The table below covers 8 fluorine-doped crystals that contain oxygen. The maximum gap near the Fermi level and maximum atomic spin moment in it were calculated with HSE06@PBE, using GPAW 26.7.0. One thing to keep in mind: the structures were relaxed beforehand with a different method, r2SCAN.

| crystal | crystal structure | defect | max. gap near the Fermi level (eV) | max. spin moment of an atom (μB) |
|---|---|---|---|---|
| NaNO2 | Imm2 | F-doped, cell of 32 atoms | 2.99 | 0.266 |
| YPO4 | I4_1/amd | F-doped, cell of 36 atoms | 2.80 | 0.295 |
| CaSeO4 | I4_1/a | F-doped, cell of 24 atoms | 3.05 | 0.159 |
| CaCO3 | R-3c | F-doped, cell of 40 atoms | 5.03 | 0.269 |
| Na4SeSO8 | F222 | F-doped, cell of 28 atoms | 3.32 | 0.157 |
| SbAsO4 | – | F-doped, sheet, cell of 24 atoms | 2.24 | 0.205 |
| Na2MoO4 | spinel | F-doped, cell of 28 atoms | 3.40 | 0.667 |
| Rb3NbO8 | I-42m | F-doped, cell of 24 atoms | 3.09 | 0.210 |

The maximum gap near the Fermi level spans from 2.24 eV for F-doped SbAsO4 up to 5.03 eV for F-doped CaCO3. So here the maximum atomic spin moment doesn't follow the maximum gap near the Fermi level in any obvious way.